### Table of crystals that contain chlorine with effective hole mass, minimum direct gap and density

The following table holds effective hole mass, minimum direct gap and density of 14 crystals that contain chlorine, as computed with rVV10 in the unnamed plane-wave code. Unlike the other columns, the mean atomic mass is read off the formula rather than computed.

```
crystal            hole mass (mₑ)  minimum direct gap (eV)  mean atomic mass (u)  density (g/cm³)
H5C9SClO (P-1)               5.61                    1.242                 11.57            1.754
H2C9S2N2Cl2 (P-1)            1.17                    1.232                 16.07            1.992
CaCl2O4 (Ccce)               3.27                    2.307                 25.00            2.850
C4S3Cl4 (P-1)                3.37                    1.575                 26.00            2.126
BeCl2 (Ibam)                 2.81                    6.414                 26.64            2.044
HgH4C3NCl2 (P-1)             1.34                    2.586                 29.60            3.556
RbKAl2Cl8 (Cmmm)             3.13                    3.494                 38.51            2.428
Sn4NClF4 (Cm)                0.87                    1.733                 60.03            4.533
PbHCl2 (P2_1/c)              1.21                    1.223                 69.78            4.424
ScPbPCl2 (P-6m2)             1.31                    0.859                 70.81            3.436
Pb4NClF4 (Cm)                3.30                    1.950                 95.42            7.090
In2ICl (Amm2)                0.34                    1.224                 98.00            4.726
BiTeCl (P6_3mc)              0.65                    1.008                124.01            6.128
Tl2ICl (Amm2)                0.36                    1.532                142.78            6.622
```

Among these crystals, H5C9SClO shows the largest effective hole mass (5.61 mₑ), while In2ICl shows the smallest (0.34 mₑ). The table shows the mean atomic mass mostly running against the effective hole mass: larger effective hole mass, lower mean atomic mass. Pb4NClF4 and H2C9S2N2Cl2 do not fit the tendency. With the larger effective hole mass (3.30 mₑ against 1.17 mₑ), Pb4NClF4 still has the higher mean atomic mass (95.42 u against 16.07 u). Mean effective hole mass: 3.38 mₑ for the 3 crystals that contain sulfur, 1.69 mₑ for all others.